This file holds maximum atomic spin moment, maximum shift of a host atom and density of states near the Fermi level for 6 point defects in crystals that contain ruthenium. The values come from PBEsol calculations run in the unnamed code.

| crystal | crystal structure | defect | max. spin moment of an atom (μB) | max. shift of a host atom (Å) | DOS within 0.4 eV of the Fermi level (states/eV per atom) |
|---|---|---|---|---|---|
| Al6CoNiRu4 | Cmmm | Co-on-Al antisite (14-fold site), cell of 36 atoms | 1.44 | 0.05 | 0.616 |
| Sr2ZrRuO6 | I4/m | Sr vacancy, cell of 29 atoms | 1.30 | 0.25 | 0.274 |
| CaRuPb2O6 | R-3 | Ca-on-Pb antisite, cell of 30 atoms | 1.21 | 0.12 | 0.362 |
| Co3Ru2Si5 | P4/mmm | Co-on-Si antisite (site 3 of 3), cell of 40 atoms | 1.11 | 0.15 | 0.582 |
| Co7RuSi8 | R3 | Si vacancy (site 4 of 4), cell of 31 atoms | 0.29 | 0.10 | 0.698 |
| Al6Co3NiRu2 | Pmmm | Al-on-Co antisite (site 1 of 2), cell of 24 atoms | 0.13 | 0.13 | 0.430 |

The maximum shift of a host atom is largest for the Sr vacancy in Sr2ZrRuO6 and smallest for the Co-on-Al antisite in Al6CoNiRu4. The values are 0.25 Å and 0.05 Å. The table shows a trend. Where the density of states near the Fermi level is higher, the maximum shift of a host atom is mostly smaller. The Co-on-Si antisite in Co3Ru2Si5 is an exception. Its density of states near the Fermi level is higher than that of the Ca-on-Pb antisite in CaRuPb2O6 (0.582 states/eV per atom against 0.362 states/eV per atom). Yet its maximum shift of a host atom is larger: 0.15 Å against 0.12 Å.